Band gaps calculated for crystals of space group Cm that contain phosphorus

The band gaps of 8 crystals of space group Cm that contain phosphorus, calculated at the G0W0@PBE level with VASP 6.6.1, are listed in the table. Structural relaxation was performed separately, using PBE, before the properties were computed. Unlike the other quantities, the mean atomic mass is fixed by the chemical formula and requires no calculation.

```
crystal	band gap (eV)	mean atomic mass (u)
Al2Ga4Sb3P3	0.719	65.92
AlGaIn2AsP3	1.386	61.77
Al2Ga4SbAs2P3	1.279	58.12
Ga3InP4	1.674	55.99
Al2Ga4As3P3	1.726	54.21
Al3SbAsP	1.617	51.43
AlGa3P4	2.158	45.01
Al5GaP6	2.629	32.54
```

A larger band gap is generally accompanied by a lower mean atomic mass, although the trend is not strict. One counterexample is found in AlGaIn2AsP3, whose band gap is larger than that of Al2Ga4SbAs2P3 (1.386 eV against 1.279 eV) while its mean atomic mass is higher (61.77 u against 58.12 u). Calculations of this kind do not indicate whether all of the listed crystals can be prepared, and some have been proposed only in theory.